**Formation energy and mean nearest-neighbour distance in a set of crystals that contain titanium**

Below are the formation energy and mean nearest-neighbour distance of 14 crystals that contain titanium. They were calculated with PET-MAD-S 1.6. The program was UPET 0.3.1. The mean atomic mass is not a result of the calculations. It follows from the formula of each crystal. These results say nothing about whether each crystal can be made. Some are known only from calculations.

| crystal | structure | formation energy (eV/atom) | mean nearest-neighbour distance (Å) | mean atomic mass (u) |
|---|---|---|---|---|
| HfTi | Cm | 0.046 | 2.98 | 113 |
| TiPd | R-3m | -0.362 | 2.74 | 77 |
| Hf3TiVN5 | Imm2 | -1.774 | 2.18 | 70 |
| Ti5W3Si6Ge2 | Pmm2 | -0.267 | 2.60 | 69 |
| Ti4Cu3Ag | Amm2 | -0.108 | 2.61 | 61 |
| TiAl2Ag | P4/mmm | -0.258 | 2.81 | 52 |
| Ti2P4Te | P-6m2 | -0.007 | 2.42 | 50 |
| Y2TiAlN4 | P-42m | -1.558 | 2.04 | 39 |
| ZrTi3Si8 | Cm | -0.554 | 2.50 | 38 |
| ZrTi2N3 | P-3m1 | -1.942 | 2.16 | 38 |
| TiS2 | Pca2_1 | -1.322 | 2.37 | 37 |
| Ti5SnN6 | C2/m | -1.482 | 2.12 | 37 |
| TiAl2 | I4_1/amd | -0.471 | 2.73 | 34 |
| TiNF | half-Heusler | -2.060 | 2.12 | 27 |

Crystals with a larger mean nearest-neighbour distance mostly have a higher formation energy as well. Compare TiPd with Ti2P4Te. The mean nearest-neighbour distance is larger for TiPd (2.74 Å against 2.42 Å). The formation energy is lower for TiPd (-0.362 eV/atom against -0.007 eV/atom). This runs against the tendency. The mean nearest-neighbour distance ranges from 2.04 Å for Y2TiAlN4 to 2.98 Å for HfTi.